This report covers 12 crystals that contain tantalum. Their formation energy, density of states near the Fermi level and mean nearest-neighbour distance were obtained from r2SCAN calculations carried out with the unnamed code. We list the mean atomic mass as well, but it is fixed by the formula and not computed in these runs.

| crystal | mean atomic mass (u) | formation energy (eV/atom) | DOS within 0.2 eV of the Fermi level (states/eV per atom) | mean nearest-neighbour distance (Å) |
|---|---|---|---|---|
| Ta3WMo2 (P4/mmm) | 153 | -0.1647 | 0.707 | 2.7856 |
| Ta4NbMo (C2/m) | 152 | -0.0644 | 0.994 | 2.7826 |
| TaNbMo4 (Cmmm) | 110 | -0.1505 | 0.409 | 2.7457 |
| Ta3Pd (Pm-3n) | 162 | -0.1645 | 1.006 | 2.6587 |
| TaV6 (I4/mmm) | 70 | 0.0145 | 1.563 | 2.6013 |
| Ti3Ta3SiGe2 (P-62m) | 96 | -0.5757 | 0.746 | 2.5879 |
| TaSi2 (Fddd) | 79 | -0.4260 | 0.236 | 2.5315 |
| Y2TaAs3O (Immm) | 86 | -1.4862 | 0.100 | 2.4683 |
| ZrTaN2 (Pmma) | 75 | -1.5117 | 0.398 | 2.2396 |
| Ta2NbN3 (P-6m2) | 83 | -1.3357 | 0.036 | 2.2231 |
| Ta2NbVC2 (P3m1) | 88 | -0.6258 | 0.310 | 2.1429 |
| TaN (zinc blende) | 97 | -0.8115 | 0.602 | 2.0496 |

Sorted from the largest mean nearest-neighbour distance to the smallest mean nearest-neighbour distance, the list starts with Ta3WMo2 at 2.7856 Å and ends with TaN at 2.0496 Å. Crystals with a higher formation energy tend to have a larger mean nearest-neighbour distance as well, though this is not a strict rule. The tendency does not hold for TaV6 and Ta3WMo2. The formation energy of TaV6 is higher, 0.0145 eV/atom compared with -0.1647 eV/atom, but its mean nearest-neighbour distance, 2.6013 Å, is smaller than that of Ta3WMo2, 2.7856 Å. Likewise, Ta2NbVC2 has a higher formation energy than Y2TaAs3O (-0.6258 eV/atom and -1.4862 eV/atom), whereas its mean nearest-neighbour distance, 2.1429 Å, is smaller than the 2.4683 Å of Y2TaAs3O.